### Surface energy and mean nearest-neighbour distance of films with (10-10) faces

Listed here are 9 films with (10-10) faces together with their surface energy and mean nearest-neighbour distance, which were obtained from PET-OMat-S calculations in UPET 0.3.1.

```
crystal          crystal structure    film  surface energy (J/m²)  mean nearest-neighbour distance (Å)
Au(10-10)                      hcp  10.1 Å                    0.6                                2.844
Al2Cu(10-10)             CdI2 type   7.4 Å                    1.0                                2.498
FeGe(10-10)                 P6/mmm   5.7 Å                    1.5                                2.418
PdPtSi(10-10)                P-62m  16.8 Å                    1.5                                2.434
NiTe(10-10)              NiAs type   6.9 Å                    0.4                                2.569
Pb3Te2Se(10-10)              P-3m1   7.8 Å                    0.3                                2.998
Co2Rh(10-10)             CdI2 type   6.8 Å                    2.3                                2.412
TiMoN2(10-10)                P-3m1   4.9 Å                    1.5                                2.059
PtTe2(10-10)             CdI2 type   3.5 Å                    0.3                                2.648
```

Moving to entries with a higher surface energy, one usually finds that the mean nearest-neighbour distance is smaller. This does not hold for Au(10-10) compared with NiTe(10-10). With a higher surface energy, 0.6 J/m² versus 0.4 J/m², Au(10-10) nonetheless has a larger mean nearest-neighbour distance, 2.844 Å versus 2.569 Å.